# Crystals that contain zinc: minimum direct gaps

For 13 crystals that contain zinc, the table gives minimum direct gaps as calculated with LDA in Quantum ESPRESSO 7.5. All structures come from an earlier relaxation with PBEsol, a different method. The mean atomic mass is not a result of the calculations but follows directly from the formula.

```
crystal,structure,minimum direct gap (eV),mean atomic mass (u)
Zn2SeS,P-4m2,1.417,60
LiZnN,half-Heusler,0.762,29
MgZn3O4,P3m1,1.117,36
Ba2ZnWO6,Fm-3m,3.092,62
MgZnO2,Pmn2_1,1.828,30
Mg2ZnN2,I4/mmm,0.476,28
Zn2SiO4,I-42d,2.815,32
ZnO,wurtzite,0.741,41
Zn4HgTe5,R3m,0.290,110
Sr2ZnN2,I4/mmm,0.778,54
ZnSiN2,R3m,0.804,30
ZnCd2Te3,Cmc2_1,0.634,112
HfZnN2,I4_1/amd,1.736,68
```

Comparing the mean atomic mass with the minimum direct gap row by row gives no clear pattern. Of the crystals in the table, Ba2ZnWO6 has the largest minimum direct gap, 3.092 eV, and Zn4HgTe5 the smallest minimum direct gap, 0.290 eV.